**Table of formation energy, mean nearest-neighbour distance and density for crystals of two elements**

For 8 crystals of two elements I give here the formation energy, mean nearest-neighbour distance and density. The values come from my own calculations with PBEsol, run in VASP 6.6.1.

| crystal | formation energy (eV/atom) | mean nearest-neighbour distance (Å) | density (g/cm³) |
|---|---|---|---|
| Nd2S3 (P-3m1) | −1.973 | 2.766 | 5.4 |
| Cs2Te (antifluorite) | −1.033 | 3.810 | 3.8 |
| LaIn (I4/mmm) | −0.543 | 3.270 | 7.3 |
| Ta2Se5 (Pmm2) | −0.346 | 2.458 | 7.0 |
| WMo (Cmme) | 0.003 | 2.717 | 14.9 |
| Ge5Pb (I-4m2) | 0.138 | 2.520 | 6.2 |
| Ga4N (Pm-3m) | 0.360 | 2.321 | 6.2 |
| Ge2C3 (R3m) | 0.788 | 1.798 | 5.5 |

I see a general tendency for the mean nearest-neighbour distance to be smaller in crystals whose formation energy is higher. The tendency does not hold for Cs2Te and Nd2S3: with −1.033 eV/atom the formation energy of Cs2Te is higher than the −1.973 eV/atom of Nd2S3, while the mean nearest-neighbour distance of Cs2Te, 3.810 Å, is larger than that of Nd2S3, 2.766 Å.